**Calculated gap between filled and empty levels and maximum atomic spin moment of point defects in crystals that contain silicon**

The table below lists the gap between filled and empty levels and maximum atomic spin moment of 9 point defects in crystals that contain silicon, all calculated with DD-RSH-CAM in VASP 6.6.1. Before these calculations, all structures had been relaxed with r2SCAN.

```
crystal   crystal structure                      defect  gap between filled and empty levels (eV)  max. spin moment of an atom (μB)
Si2N2O               Cmc2_1   V-doped, cell of 40 atoms                                     5.941                              1.02
SiC                wurtzite   H-doped, cell of 48 atoms                                     1.811                              0.38
Sc2Si2O7               C2/m                    16.7% Pb                                     2.601                              0.35
Mg2SiO4              Cmc2_1  Sb-doped, cell of 42 atoms                                     3.222                              0.33
MgSiO3                 C2/c                      25% Sb                                     3.482                              0.32
Si3Ge3N8                 R3  Bi-doped, cell of 28 atoms                                     1.734                              0.26
SiO2                 rutile                     6.25% H                                     2.937                              0.22
ZnSiO3                  R-3  In-doped, cell of 40 atoms                                     0.000                              0.16
In2Si2O7              Fd-3m  Cd-doped, cell of 44 atoms                                     0.000                              0.16
```

On the whole, the maximum atomic spin moment goes up as the gap between filled and empty levels goes up. Expect some exceptions. For MgSiO3 with 25% Sb and H-doped SiC the rule breaks down. The gap between filled and empty levels is 3.482 eV for MgSiO3 with 25% Sb and 1.811 eV for H-doped SiC, while the maximum atomic spin moment is 0.32 μB for MgSiO3 with 25% Sb and 0.38 μB for H-doped SiC, so the maximum atomic spin moment of MgSiO3 with 25% Sb is smaller.